Computed maximum gap near the Fermi level and defect formation energy of point defects in crystals that contain oxygen

This table collects maximum gap near the Fermi level and defect formation energy for 7 point defects in crystals that contain oxygen, each calculated with rVV10 in VASP.

```
crystal  crystal structure                                                                     defect  max. gap near the Fermi level (eV)  defect formation energy (eV)
GeSnO4               P-3m1                                               Sn vacancy, cell of 23 atoms                               0.402                           9.3
GeSnO2              P4/nmm                                 O vacancy (next to 4 Ge), cell of 31 atoms                               0.412                           4.2
WMoO6                   Pm                                  O vacancy (site 6 of 6), cell of 31 atoms                               0.783                           3.5
SnPbO2               I-4m2                                               Pb vacancy, cell of 31 atoms                               0.783                           2.7
BiBrO               P4/nmm                                           H interstitial, cell of 25 atoms                               1.971                           1.8
SnO                 Pmn2_1  H interstitial, +2.4% biaxial strain in the (010) plane, cell of 33 atoms                               0.904                           1.0
Sn2O3                 C2/m                                 Sn vacancy (3-fold site), cell of 29 atoms                               0.904                          -0.1
```

On the whole, maximum gap near the Fermi level runs against defect formation energy: where the defect formation energy is higher, the maximum gap near the Fermi level tends to be smaller. The H interstitial in BiBrO and the Sn vacancy in Sn2O3 go against this: the H interstitial in BiBrO has the higher defect formation energy of the two (1.8 eV against -0.1 eV), yet its maximum gap near the Fermi level is larger, 1.971 eV against 0.904 eV. Defect formation energy ranges from -0.1 eV for the Sn vacancy in Sn2O3 up to 9.3 eV for the Sn vacancy in GeSnO4. The energies assume neutral defects and atoms exchanged with the pure elements.